Listed below are 8 crystals of space group P3m1 that contain germanium with their density and volume per atom, as calculated with SevenNet-l3i5 in SevenNet.

```
crystal     density (g/cm³)  volume per atom (Å³)
NbSi2Ge2C              5.21                16.285
Si4Ge3C                3.76                18.899
Si3Ge5                 4.13                22.471
Si5Ge                  2.82                20.932
Co2Ni2GeSn             9.19                12.846
Ni7Si2Ge2              7.69                12.023
Si7Ge9                 3.97                22.244
Si7Ge4PbC4             4.61                16.697
```

Crystals with a larger volume per atom tended to have a lower density. Compared with Si4Ge3C, Si3Ge5 had a larger volume per atom, 22.471 Å³ against 18.899 Å³, but a higher density, 4.13 g/cm³ against 3.76 g/cm³, contrary to the tendency. Si3Ge5 had a larger volume per atom than Si4Ge3C and was still the denser of the two. This followed from its heavier atoms, 55.9 u on average against 42.8 u. Si3Ge5 showed the largest volume per atom in the table (22.471 Å³), while the smallest volume per atom, 12.023 Å³, was found for Ni7Si2Ge2.